For 14 films with (11-20) faces, the mean nearest-neighbour distance and surface energy were calculated with PET-OMat-S, using UPET, and are collected in the table that follows.

```
crystal,crystal structure,film,mean nearest-neighbour distance (Å),surface energy (J/m²)
Ga3In2P5(11-20),R3m,7.9 Å,2.4160,0.6
RhMo(11-20),WC type,6.9 Å,2.6234,2.5
In2AsP(11-20),P3m1,4.2 Å,2.5484,0.4
InAg(11-20),WC type,8.1 Å,2.8790,0.4
MnBi(11-20),NiAs type,4.2 Å,2.7663,0.6
MgZnTe2(11-20),P3m1,6.6 Å,2.6684,0.2
ZrNbN2(11-20),P-6m2,6.1 Å,2.1156,2.1
HfWN2(11-20),P-6m2,7.3 Å,2.1138,2.0
FeSb(11-20),NiAs type,8.0 Å,2.5581,1.1
CrTe(11-20),NiAs type,4.1 Å,2.7336,0.2
CrMo3N4(11-20),P-6m2,4.2 Å,2.0069,2.1
MoP(11-20),WC type,6.4 Å,2.4086,2.3
NiPd(11-20),R-3m,5.4 Å,2.4998,1.8
Ga2BiSb(11-20),R3m,6.7 Å,2.7175,0.4
```

The mean nearest-neighbour distance and the surface energy tend to move in opposite directions: where the mean nearest-neighbour distance is larger, the surface energy is mostly lower. Consider, as a counterexample, RhMo(11-20) and Ga3In2P5(11-20). The mean nearest-neighbour distance is 2.6234 Å for RhMo(11-20) and 2.4160 Å for Ga3In2P5(11-20), whereas the surface energy is 2.5 J/m² and 0.6 J/m², so the surface energy of RhMo(11-20) is higher despite its larger mean nearest-neighbour distance.